Crystals of space group P4/mmm that contain oxygen: densities of states near the Fermi level

This table gives densities of states near the Fermi level for 11 crystals of space group P4/mmm that contain oxygen. Calculations done in SIESTA 5.4.2 at the PBE level. Crystal structures: relaxed with PBEsol first. The values here were calculated on those. The mean atomic mass column comes from the formula, not from the calculations.

```
crystal    mean atomic mass (u)  DOS within 0.2 eV of the Fermi level (states/eV per atom)
La2HfNiO6                 61.10                                                       0.16
TiTaGe2O6                 47.01                                                       0.31
Ca2TiNbO6                 31.69                                                       0.19
Sr2HfNbO6                 54.26                                                       0.23
BaZr3O6                   50.70                                                       0.54
ScFe2BiO6                 46.16                                                       0.53
La2ScTiO6                 46.66                                                       0.41
Ba2BiSbO6                 70.14                                                       0.15
HfTi2PbO6                 57.74                                                       0.68
Sr2TiNbO6                 41.20                                                       0.19
NbPb2SbO6                 72.51                                                       0.22
```

HfTi2PbO6 has the highest density of states near the Fermi level in the table, 0.68 states/eV per atom. Ba2BiSbO6 has the lowest, 0.15 states/eV per atom. Sorting by mean atomic mass says little about density of states near the Fermi level here. TiTaGe2O6 and ScFe2BiO6 have nearly the same mean atomic mass (47.01 u and 46.16 u). Their densities of states near the Fermi level differ clearly: 0.31 states/eV per atom and 0.53 states/eV per atom.